Films that contain aluminium and their maximum atomic spin moment and mean nearest-neighbour distance

Calculated values of maximum atomic spin moment and mean nearest-neighbour distance are reported here for 12 films that contain aluminium. They were obtained with VASP 6.6.1 at the PBE level.

| crystal | crystal structure | film | max. spin moment of an atom (μB) | mean nearest-neighbour distance (Å) |
|---|---|---|---|---|
| EuAl2Si2(11-20) | P-3m1 | 8.4 Å | 6.61 | 2.590 |
| AlFeRh2(110) | – | 8 Å, Fe at the surface | 3.19 | 2.554 |
| Al2FeNi3(110) | – | 12 Å, Fe at the surface | 3.04 | 2.467 |
| Al2CoCuRu2(100) | Cmmm | 4.1 Å | 1.49 | 2.501 |
| AlCo(10-11) | R-3m | 9.3 Å | 1.38 | 2.429 |
| AlCoNi(110) | half-Heusler | 3.9 Å | 1.34 | 2.328 |
| Al3Co2(0001) | – | 12 Å, Co at the surface | 1.24 | 2.491 |
| AlCo2B(110) | – | 8 Å, B at the surface | 1.11 | 2.195 |
| Ti4AlSi3(001) | – | 10 Å, Al at the surface | 0.55 | 2.503 |
| Al2Ru(10-10) | – | 7 Å, Ru at the surface | 0.33 | 2.566 |
| AlFe2W(110) | Heusler | 6.2 Å | 0.09 | 2.469 |
| Al2CoNi(100) | I4/mmm | 4.1 Å | 0.00 | 2.470 |

We find no consistent trend linking the mean nearest-neighbour distance to the maximum atomic spin moment among the entries listed. Across the table, the maximum atomic spin moment is largest for EuAl2Si2(11-20) (6.61 μB) and smallest for Al2CoNi(100) (0.00 μB).